Calculated with HSE06@PBE in GPAW, the ionisation energy and band gap of 8 films with (11-20) faces are collected in the table below. Relaxation of the crystal structures had been carried out with PBE beforehand.

```
crystal            crystal structure             film  ionisation energy (eV)  band gap (eV)
MgZn3Se2S2(11-20)               P3m1           10.0 Å                     6.6           3.13
ZnCdTeSe(11-20)                 P3m1            4.4 Å                     6.4           3.11
GaAlN2(11-20)                   P3m1            4.8 Å                     6.3           2.72
Cd3Te2Se(11-20)                 P3m1            4.6 Å                     6.0           2.59
ZnSiN2(11-20)                   P3m1            7.7 Å                     6.2           2.46
SiGe(11-20)                      R3m  6.0 Å, H-capped                     5.1           2.08
Al2AsP(11-20)                   P3m1            5.9 Å                     6.0           1.79
SnPbTeSe(11-20)                  R3m            6.7 Å                     4.7           0.83
```

By and large, ionisation energy increases along with band gap across these crystals. Compare Cd3Te2Se(11-20) with ZnSiN2(11-20). The band gap of Cd3Te2Se(11-20) is larger (2.59 eV against 2.46 eV), yet its ionisation energy (6.0 eV) is lower than that of ZnSiN2(11-20) (6.2 eV).